Minimum direct gaps across crystals that contain calcium

Here are the minimum direct gaps of 8 crystals that contain calcium, as obtained from LDA calculations with VASP. Before these calculations, the structures had been relaxed with r2SCAN. The mean atomic mass column needs no calculation, since it is fixed by the formula.

```json
[
  {"crystal": "Ca3GeS", "structure": "Imma", "mean atomic mass (u)": 44.98, "minimum direct gap (eV)": 0.553},
  {"crystal": "Ca2ZrTiO6", "structure": "P4/mmm", "mean atomic mass (u)": 31.52, "minimum direct gap (eV)": 2.409},
  {"crystal": "Ca2SiO4", "structure": "P6_3mc", "mean atomic mass (u)": 24.61, "minimum direct gap (eV)": 3.122},
  {"crystal": "CaGaAsO", "structure": "P6_3mc", "mean atomic mass (u)": 50.18, "minimum direct gap (eV)": 1.498},
  {"crystal": "CaAlAsO", "structure": "P6_3mc", "mean atomic mass (u)": 39.50, "minimum direct gap (eV)": 2.249},
  {"crystal": "CaInAsO", "structure": "P6_3mc", "mean atomic mass (u)": 61.45, "minimum direct gap (eV)": 0.696},
  {"crystal": "SrCaTi2O6", "structure": "I-42m", "mean atomic mass (u)": 31.94, "minimum direct gap (eV)": 2.079},
  {"crystal": "Ca3SiS", "structure": "P3m1", "mean atomic mass (u)": 36.08, "minimum direct gap (eV)": 0.731}
]
```

Ca3GeS sits at the low end with a minimum direct gap of 0.553 eV, and Ca2SiO4 at the high end with 3.122 eV. There is a tendency for the minimum direct gap to be smaller where the mean atomic mass is higher. CaGaAsO and Ca3GeS go against this: the mean atomic mass of CaGaAsO is higher (50.18 u against 44.98 u), yet its minimum direct gap is larger (1.498 eV against 0.553 eV). Replacing one element by the next one down its group decreases the minimum direct gap at each step: CaAlAsO 2.249 eV, CaGaAsO 1.498 eV, CaInAsO 0.696 eV.